Here are 6 crystals that contain cadmium with their electronic permittivity, minimum direct gap and volume per atom. The values were calculated with PBE, using VASP. Only the mean atomic mass is not a calculated value here. It is taken from the formula of each crystal.

| crystal | structure | electronic relative permittivity | mean atomic mass (u) | minimum direct gap (eV) | volume per atom (Å³) |
|---|---|---|---|---|---|
| MgCd3S4 | Amm2 | 5.504 | 61 | 1.456 | 25.30 |
| Al2CdTe4 | I-4 | 7.987 | 97 | 1.623 | 33.74 |
| MgCdPb2O4 | Pm | 4.758 | 77 | 2.108 | 19.67 |
| CdF2 | Pbcn | 2.590 | 50 | 2.950 | 15.73 |
| K2CdSe2O6 | R-3m | 3.151 | 40 | 3.729 | 17.11 |
| RbCdF3 | cubic perovskite | 2.388 | 51 | 4.373 | 18.26 |

As a rough guide, the crystals whose minimum direct gap is larger are mostly the ones whose electronic permittivity is lower. Compare Al2CdTe4 with MgCd3S4: the minimum direct gap is 1.623 eV for Al2CdTe4 and 1.456 eV for MgCd3S4, so Al2CdTe4 has the larger minimum direct gap. Even so, its electronic permittivity of 7.987 is higher than the 5.504 of MgCd3S4. Al2CdTe4 has the highest electronic permittivity in the table, at 7.987. The lowest electronic permittivity belongs to RbCdF3, at 2.388.